We calculated the volume per atom, density of states near the Fermi level and density for 8 crystals of space group Cmmm that contain tellurium using PBEsol in VASP 6.6.1, and the results are gathered in the table. Keep in mind that the mean atomic mass is simply worked out from the formula and is not an output of the calculations.

```
crystal    volume per atom (Å³)  mean atomic mass (u)  DOS within 0.2 eV of the Fermi level (states/eV per atom)  density (g/cm³)
GeTeS4                    22.22                  54.7                                                      0.298             4.09
Na3SbTe4                  29.81                  87.6                                                      0.299             4.88
Nb2Te5                    34.05                 117.7                                                      0.717             5.74
MoTeO4                    12.68                  47.9                                                      0.282             6.27
Te                        31.34                 127.6                                                      0.552             6.80
NbTeO                     18.19                  78.8                                                      0.679             7.20
In4TeSeO4                 16.69                  73.0                                                      0.217             7.26
TaCrTe4                   26.69                 123.9                                                      0.591             7.71
```

At 34.05 Å³, Nb2Te5 tops the table in volume per atom, while MoTeO4 sits at the bottom with 12.68 Å³. The mean atomic mass mostly follows the volume per atom. Crystals whose volume per atom is larger generally show a higher mean atomic mass. A case that breaks the pattern is GeTeS4. Its volume per atom of 22.22 Å³ is larger than the 18.19 Å³ of NbTeO, and yet its mean atomic mass, at 54.7 u, is lower than the 78.8 u of NbTeO.